Maximum atomic spin moments for crystals that contain sulfur

Calculated values of maximum atomic spin moments are reported here for 13 crystals that contain sulfur. They were obtained with GPAW at the r2SCAN level. Structural relaxation had been carried out with PBE+D3(BJ) before the present calculations. The mean atomic mass requires no calculation, being determined by the composition of each crystal.

```
crystal           max. spin moment of an atom (μB)  mean atomic mass (u)
ReWTeS3 (P3m1)                                 0.6                  99.0
ReWSeS3 (P3m1)                                 0.6                  90.9
ReMoSe2S2 (P3m1)                               0.7                  84.0
VReS4 (P-3m1)                                  0.8                  60.9
VMoS4 (P-6m2)                                  0.9                  45.9
VW3SeS7 (P3m1)                                 0.9                  75.5
VSeS (P-6m2)                                   1.0                  54.0
VSbS4 (P-6m2)                                  1.1                  50.2
TiVS4 (P-3m1)                                  1.1                  37.8
VSnS4 (P3m1)                                   1.2                  49.6
HfVS4 (P-3m1)                                  1.2                  59.6
ZrVS4 (P-3m1)                                  1.2                  45.1
VSn4SeS9 (P3m1)                                1.4                  59.6
```

As a rule, though not in every case, the maximum atomic spin moment is smaller for crystals whose mean atomic mass is higher. A comparison of HfVS4 and VMoS4 runs against this tendency. HfVS4 has the higher mean atomic mass of the two (59.6 u against 45.9 u), while its maximum atomic spin moment (1.2 μB) is larger than that of VMoS4 (0.9 μB). The same departure from the trend is seen for VSn4SeS9 and TiVS4: the mean atomic mass is higher for VSn4SeS9 (59.6 u) than for TiVS4 (37.8 u), but the maximum atomic spin moment of VSn4SeS9 (1.4 μB) is larger than that of TiVS4 (1.1 μB). Of the crystals listed, 10 contain vanadium. Their maximum atomic spin moment averages 1.1 μB, whereas the remaining crystals average 0.6 μB.